Crystals of space group Pmm2 that contain phosphorus: bulk modulus and lattice parameter a

The table below lists the bulk modulus and lattice parameter a of 11 crystals of space group Pmm2 that contain phosphorus, all calculated with PET-OMat-S in UPET.

| crystal | bulk modulus (GPa) | a (Å) |
|---|---|---|
| TaNbMo2P4 | 195.3 | 3.2640 |
| Cu3AsP | 85.6 | 3.7641 |
| Na4Co4As3P | 40.5 | 3.8467 |
| Al6AsP5 | 79.9 | 3.9187 |
| Al8As7P | 69.1 | 4.0339 |
| AlGa3SbAsP2 | 62.5 | 4.0573 |
| Al2In4As3P3 | 59.6 | 4.1667 |
| Ga2In2SbAs2P | 51.4 | 4.2545 |
| GaInSbP | 49.9 | 4.2605 |
| Mg3AsP | 47.6 | 4.2686 |
| In3SbP2 | 48.1 | 4.3676 |

Of all the crystals here, In3SbP2 has the largest lattice parameter a (4.3676 Å), while TaNbMo2P4 has the smallest (3.2640 Å). On the whole, the bulk modulus falls as the lattice parameter a rises: where the lattice parameter a is larger, the bulk modulus is usually lower. Not every pair follows the trend. Compare Al2In4As3P3 and Na4Co4As3P: the lattice parameter a is 4.1667 Å for Al2In4As3P3 and 3.8467 Å for Na4Co4As3P, while the bulk modulus is 59.6 GPa and 40.5 GPa, so here the bulk modulus is higher for the crystal whose lattice parameter a is larger. If we split the table into the 4 crystals that contain indium and the remaining ones, the mean lattice parameter a is 4.2623 Å for the first group and 3.8790 Å for the second.